For 8 sheets that contain bismuth, the energy above the bulk and layer spacing given below were calculated with PET-OMat-S+D3(BJ) using UPET 0.3.1.

```
crystal	form	energy above the bulk (J/m²)	layer spacing (Å)
VBiC2	3 layers	0.7	6.566
Bi2S3	3 layers	0.3	9.180
YBiSe2S	2 layers	0.4	9.452
Bi2Se3	2 layers	0.4	9.542
Bi2TeSeS	3 layers	0.4	9.681
Bi2TeSe2	3 layers	0.3	9.753
BiSb3Te3Se3	3 layers	0.4	9.773
Bi2Sb4Te7Se2	2 layers	0.4	9.995
```

Among the crystals listed, Bi2Sb4Te7Se2 has the largest layer spacing, at 9.995 Å, and VBiC2 the smallest layer spacing, at 6.566 Å. Knowing the energy above the bulk of one of these crystals gives little indication of its layer spacing. A mean layer spacing of 9.800 Å applies to the 4 crystals that contain tellurium, while the rest average 8.685 Å.